**Exercise: density of states near the Fermi level and work function for a set of films with (110) faces**

The density of states near the Fermi level and work function of 13 films with (110) faces appear in the table that follows. They come from calculations with r2SCAN, carried out in VASP 6.6.1. It should be borne in mind that the atomic positions and cell shapes come from a prior relaxation with PBE.

```
crystal         crystal structure    film  DOS within 0.2 eV of the Fermi level (states/eV per atom)  work function (eV)
TiSiGe(110)                  F222   6.4 Å                                                      0.429                 4.7
Al3NiCuIr(110)               P4mm   8.4 Å                                                      0.381                 4.9
Hf6C5(110)                   C2/m   4.7 Å                                                      0.696                 3.1
HfTi2CN2(110)              I4/mmm   4.4 Å                                                      0.461                 2.6
V2CN(110)                  P4/mmm   8.3 Å                                                      0.773                 4.0
Pt(110)                       fcc   7.0 Å                                                      1.768                 5.0
Nb(110)                       bcc  11.7 Å                                                      1.369                 4.6
K(110)                        bcc  18.7 Å                                                      0.827                 2.4
Mo(110)                       bcc   6.7 Å                                                      0.917                 4.7
CrAu4(110)                   I4/m  13.9 Å                                                      0.361                 4.9
YPdGe(110)           half-Heusler   4.5 Å                                                      0.824                 3.2
AlNiAg(110)                  I4mm   8.5 Å                                                      0.435                 4.7
LaHg(110)               CsCl type  13.8 Å                                                      1.163                 3.2
```

At one end of the range of densities of states near the Fermi level stands Pt(110), with 1.768 states/eV per atom. At the other end is CrAu4(110), with 0.361 states/eV per atom. Setting the work function against the density of states near the Fermi level, we find no consistent pattern in these crystals.